### Calculated distance to the site's neighbours and change in volume per atom of point defects in crystals that contain silicon

Here we look at 13 point defects in crystals that contain silicon. For each one, PET-OMat-S calculations in UPET gave the distance to the site's neighbours and change in volume per atom shown in the table.

```
crystal     crystal structure                      defect  mean distance to neighbours (Å)  change in volume (%)
Si6GeC5                    Cm                    16.7% Sb                           2.2934                  9.03
Mg2SiO4                Cmc2_1  Sb-doped, cell of 42 atoms                           2.1093                  5.25
ZrSiC2                   P3m1  As-doped, cell of 48 atoms                           2.3049                  2.76
SiO2                   rutile                     12.5% N                           1.8258                  1.45
NiPd2PtSi4                 Pm                    12.5% Au                           2.7362                  0.98
Y5Si3                P6_3/mcm  Al-doped, cell of 32 atoms                           3.2250                  0.83
Ta2Si                  I4/mcm                    6.25% Hf                           3.0488                  0.79
TiSiC2                   P3m1  Ta-doped, cell of 36 atoms                           2.0341                  0.41
ZrCuSi2                P4/nmm  Li-doped, cell of 32 atoms                           2.5323                  0.20
SiSn                     P3m1   P-doped, cell of 24 atoms                           2.5665                  0.06
SiC                  wurtzite                     5.56% N                           1.9157                 -0.68
Hf2SiGeO8                 I-4  Ta-doped, cell of 24 atoms                           2.1525                 -1.27
Ti2Pt2SiGe              P-4m2  Cu-doped, cell of 24 atoms                           2.5202                 -1.31
```

The largest distance to the site's neighbours in the table belongs to Al-doped Y5Si3 (3.2250 Å), the smallest to SiO2 with 12.5% N (1.8258 Å). There is no clear tendency between distance to the site's neighbours and change in volume per atom among these crystals. Take the 3 crystals that contain oxygen. Their mean distance to the site's neighbours is 2.0292 Å, against 2.5177 Å for the others.